# Crystals that contain fluorine: computed band gap and maximum atomic spin moment

The following band gap and maximum atomic spin moment of 8 crystals that contain fluorine were calculated with GPAW 26.7.0 at the WC level. Structures used here come from an earlier relaxation with PBE. The mean atomic mass needs no calculation of the crystal and is derived from the formula alone.

```
crystal         structure  band gap (eV)  mean atomic mass (u)  max. spin moment of an atom (μB)
KCoF3    cubic perovskite          0.000                    31                               2.5
ZnCo3F8              P2/m          0.377                    33                               2.6
KNiF3    cubic perovskite          1.365                    31                               1.6
LiMnF3               R-3c          1.514                    24                               4.5
LiMnF3               Pccn          1.968                    24                               4.5
LiMnF3             P6_322          2.028                    24                               4.5
LiMnF3                R-3          2.172                    24                               4.5
KMnF3    cubic perovskite          2.268                    30                               4.4
```

The mean maximum atomic spin moment is 4.5 μB for the 5 crystals that contain manganese and 2.2 μB for all others. As a rule, though not strictly, the maximum atomic spin moment falls as the mean atomic mass rises in this table. The tendency does not hold for ZnCo3F8 and KNiF3. With a higher mean atomic mass (33 u against 31 u), ZnCo3F8 still has a larger maximum atomic spin moment (2.6 μB against 1.6 μB).